## Computed formation energy and maximum atomic spin moment of crystals that contain oxygen

The data cover 20 crystals that contain oxygen. Their formation energy and maximum atomic spin moment were computed in VASP 6.6.1 at the PBE level. The mean atomic mass was taken from the formula, not from the calculations.

| crystal | formation energy (eV/atom) | max. spin moment of an atom (μB) | mean atomic mass (u) |
|---|---|---|---|
| MgMnSeO (Cm) | -1.204 | 4.10 | 43.55 |
| Mn2GeO4 (spinel) | -1.477 | 4.40 | 35.21 |
| Ti3VO8 (P-4m2) | -2.875 | 0.95 | 26.88 |
| Mn3SO6 (R-3) | -1.107 | 4.44 | 29.29 |
| LaNi2BO6 (R32) | -1.530 | 0.67 | 36.31 |
| GaCuO2 (P3m1) | -1.037 | 0.14 | 41.32 |
| YTiO3 (P3m1) | -3.042 | 0.88 | 36.95 |
| MgNi2O4 (spinel) | -1.329 | 0.78 | 29.38 |
| LaCoTeO2 (Pmm2) | -1.647 | 2.03 | 71.49 |
| VAl3O6 (R3) | -2.774 | 1.82 | 22.79 |
| LuFeCoO4 (R3m) | -1.919 | 3.91 | 50.53 |
| Cr2CuO4 (spinel) | -1.630 | 2.62 | 33.08 |
| NaFeAsO4 (Pnma) | -1.342 | 3.59 | 31.11 |
| GaInCu2O5 (P6_3/mmc) | -1.103 | 0.59 | 43.51 |
| La2ScFeO6 (P-6m2) | -2.894 | 3.52 | 47.46 |
| Cr2CuO4 (I4_1/amd) | -1.629 | 2.48 | 33.08 |
| MnIn2FeO6 (P-6m2) | -1.502 | 3.94 | 43.64 |
| Na3LiFe4O8 (P1) | -1.565 | 3.54 | 26.71 |
| FeHO2 (C2/c) | -1.124 | 3.70 | 22.21 |
| MnFe5O8 (F-43m) | -1.325 | 3.68 | 33.01 |

The maximum atomic spin moment ranges from 0.14 μB for GaCuO2 to 4.44 μB for Mn3SO6. In this table, the formation energy does not follow the maximum atomic spin moment in any clear way. NaFeAsO4 and La2ScFeO6 agree closely in maximum atomic spin moment, with 3.59 μB and 3.52 μB. They differ clearly in formation energy, with -1.342 eV/atom and -2.894 eV/atom.